**Computed work function, surface energy and mean nearest-neighbour distance of films that contain indium**

The table below holds calculated values of work function, surface energy and mean nearest-neighbour distance for 10 films that contain indium. All of them come from r2SCAN runs in VASP 6.6.1.

```
crystal	crystal structure	film	work function (eV)	surface energy (J/m²)	mean nearest-neighbour distance (Å)
LaInPt(10-10)	P-62m	13.2 Å	2.866	1.15	2.900
In2Ni3Sb2(001)	C2/m	9.9 Å	3.854	0.67	2.520
Li2InNi(110)	F-43m	8.7 Å	3.928	0.99	2.565
InAgSn(11-20)	P3m1	6.9 Å	4.113	0.41	2.810
Ga2InAu2(0001)	P6_3/mmc	19.3 Å	4.193	0.81	2.641
In2Au(110)	antifluorite	9.2 Å	4.296	0.66	2.838
GaIn2Sb2As(010)	Imm2	11.4 Å	4.360	0.29	2.778
In3AsP2(100)	I4/mmm	5.9 Å	4.748	0.79	2.713
Ta4InTe4Se4(001)	F-43m	16.5 Å	4.851	0.18	2.610
InAuSb2(11-20)	P3m1	4.3 Å	4.959	0.37	2.672
```

- LaInPt(10-10) shows the smallest work function, 2.866 eV, and InAuSb2(11-20) the largest, 4.959 eV.
- In most pairs of crystals, the one with the larger work function has the lower surface energy.
- Compare In3AsP2(100) with InAgSn(11-20): In3AsP2(100) has the larger work function (4.748 eV versus 4.113 eV) but the higher surface energy (0.79 J/m² versus 0.41 J/m²).
- InAgSn(11-20) and Ga2InAu2(0001) have nearly the same work function (4.113 eV and 4.193 eV) but clearly different surface energies (0.41 J/m² and 0.81 J/m²).